This log entry collects the density, density of states near the Fermi level and mean nearest-neighbour distance of 17 crystals that contain indium, calculated at the optB86b-vdW level in VASP 6.6.1. The mean atomic mass follows from the formula alone and is not an output of the runs.

| crystal | density (g/cm³) | DOS within 0.2 eV of the Fermi level (states/eV per atom) | mean atomic mass (u) | mean nearest-neighbour distance (Å) |
|---|---|---|---|---|
| In3Pb (Cmmm) | 8.26 | 0.4 | 138 | 3.308 |
| ScIn3 (Cu3Au type) | 7.13 | 0.5 | 97 | 3.176 |
| AlIn3 (P4/mmm) | 6.34 | 0.4 | 93 | 3.143 |
| InSn (NiAs type) | 6.64 | 0.5 | 117 | 3.090 |
| AlIn (Cmmm) | 5.28 | 0.5 | 71 | 3.080 |
| InSe (rock salt) | 6.35 | 0.5 | 97 | 2.938 |
| InAg3 (P-3m1) | 9.69 | 0.3 | 110 | 2.912 |
| Al7In (P4/mmm) | 3.55 | 0.4 | 38 | 2.870 |
| InPd (CsCl type) | 10.46 | 0.4 | 111 | 2.836 |
| InS (NiAs type) | 5.40 | 0.3 | 73 | 2.835 |
| In2Pt (antifluorite) | 10.62 | 0.4 | 142 | 2.783 |
| Li2InIr (F-43m) | 8.59 | 0.3 | 80 | 2.721 |
| InCuAgPd (P3m1) | 9.80 | 0.3 | 98 | 2.715 |
| GaInSbAs (R3m) | 5.39 | 0.1 | 95 | 2.632 |
| In2Ni3Sn (P-6m2) | 8.45 | 0.5 | 87 | 2.624 |
| AlInSbP (P3m1) | 4.46 | 0.1 | 74 | 2.569 |
| AlInO3 (cubic perovskite) | 6.25 | 0.3 | 38 | 2.001 |

On the whole, mean atomic mass and density rise together. Where the mean atomic mass is higher, the density is mostly higher too. An exception is InSe against Li2InIr. Its mean atomic mass is higher (97 u against 80 u), yet its density is lower (6.35 g/cm³ against 8.59 g/cm³). Although the atoms of InSe are heavier than those of Li2InIr, InSe is the less dense of the two. Its volume per atom of 25.36 Å³ against 15.51 Å³ accounts for this. InSe and InCuAgPd have nearly the same mean atomic mass (97 u and 98 u), but their density differs clearly: 6.35 g/cm³ against 9.80 g/cm³. Looking down the density column, the values run from 3.55 g/cm³ for Al7In to 10.62 g/cm³ for In2Pt.